**Densities of crystals that contain arsenic**

The 10 crystals that contain arsenic in the table below were treated with PBE in VASP 6.6.1, and their calculated densities are listed. It should be borne in mind that the mean atomic mass is determined by the formula and not by the calculations.

```
crystal       structure  density (g/cm³)  mean atomic mass (u)
Y2As       antifluorite              5.3                    84
Ga4AsP3           P-43m              4.3                    56
B3As4             P-6m2              3.5                    47
ScAs4              I4/m              5.7                    69
Ge2As              R-3m              6.3                    73
AuAs3             Fm-3m              9.2                   105
As2O             rutile              5.1                    55
Si6As              P6mm              3.3                    35
SiAs5             P-62m              5.7                    67
AlIn2As2P        I4/mmm              4.5                    73
```

In general, the mean atomic mass tends to be higher where the density is higher. The comparison of SiAs5 with AlIn2As2P runs counter to this trend. Although SiAs5 has the higher density of the two (5.7 g/cm³ against 4.5 g/cm³), its mean atomic mass is lower (67 u against 73 u).

Its heavier atoms notwithstanding, AlIn2As2P is less dense than SiAs5. This follows from the greater room each atom occupies in AlIn2As2P: 26.76 Å³, against 19.39 Å³. Of the crystals considered, AuAs3 has the highest density, at 9.2 g/cm³, whereas Si6As, at 3.3 g/cm³, has the lowest.